## Computed minimum direct gap and electron affinity of selected films that contain germanium

The following 10 films that contain germanium were calculated with HSE06, using the unnamed code. For each crystal the table shows the minimum direct gap and electron affinity.

| crystal | crystal structure | film | minimum direct gap (eV) | electron affinity (eV) |
|---|---|---|---|---|
| SrGeF6(110) | Fm-3m | 11.9 Å | 7.1 | 2.7 |
| ZrGe2O6(10-10) | P-31m | 12.7 Å | 4.7 | 3.6 |
| K2Ge2Pb2O7(10-10) | P-3 | 10.0 Å | 3.7 | 1.8 |
| ZnGeO3(100) | Pnma | 7.6 Å | 3.3 | 4.4 |
| CdGeN2(010) | Pna2_1 | 13.7 Å | 2.2 | 4.2 |
| Ga2GeTe(110) | I-42d | 8.4 Å | 1.5 | 3.8 |
| GeSn4Te5(100) | I4 | 9.8 Å | 1.1 | 3.5 |
| Ag2GeTeS2(010) | Imm2 | 11.9 Å | 1.1 | 4.4 |
| Zn2GeSnAs4(100) | I-4 | 14.4 Å | 1.1 | 4.5 |
| MgAg2GeTe4(100) | I-42m | 15.8 Å | 0.8 | 5.3 |

Looking at the electron affinity column, the largest value is 5.3 eV for MgAg2GeTe4(100) and the smallest is 1.8 eV for K2Ge2Pb2O7(10-10). Crystals with a larger electron affinity mostly have a smaller minimum direct gap, though this is a tendency and not a strict rule. ZnGeO3(100) and GeSn4Te5(100) go against this trend. ZnGeO3(100) has the larger electron affinity of the two (4.4 eV against 3.5 eV), yet its minimum direct gap (3.3 eV) is larger than that of GeSn4Te5(100) (1.1 eV).